# Calculated band gaps: crystals of space group Pmm2 that contain sulfur

The table below lists the band gaps of 9 crystals of space group Pmm2 that contain sulfur, calculated with PBEsol in FLEUR MaX-R8.1. Unlike the other columns, the mean atomic mass comes straight from the formula and not from the calculations.

```
crystal       band gap (eV)  mean atomic mass (u)
Cd2Hg2Te2SeS            0.0                 124.0
Hg3SnTeS3               0.0                 118.0
Mg2Hg2Te3S              0.4                 108.1
CdHgSeS                 0.0                 106.0
PbSnS2                  0.0                  97.5
Mg2ZnHgTe3S             0.5                  91.2
Zn4TeSe2S               0.9                  72.4
MgCdSeS                 1.6                  61.9
BeCdSeS                 1.5                  58.1
```

On the whole, the mean atomic mass falls as the band gap rises: where the band gap is larger, the mean atomic mass is mostly lower. Not every pair fits. Take Mg2Hg2Te3S (band gap 0.4 eV, mean atomic mass 108.1 u) and PbSnS2 (band gap 0.0 eV, mean atomic mass 97.5 u): Mg2Hg2Te3S has the larger band gap, yet its mean atomic mass is higher. The 5 crystals that contain mercury have a mean band gap of 0.2 eV, the others one of 1.0 eV. Keep in mind that PBEsol usually gives band gaps that are smaller than measured. Calculations of this kind do not tell us whether all of these crystals can be made. Some of them exist only on paper.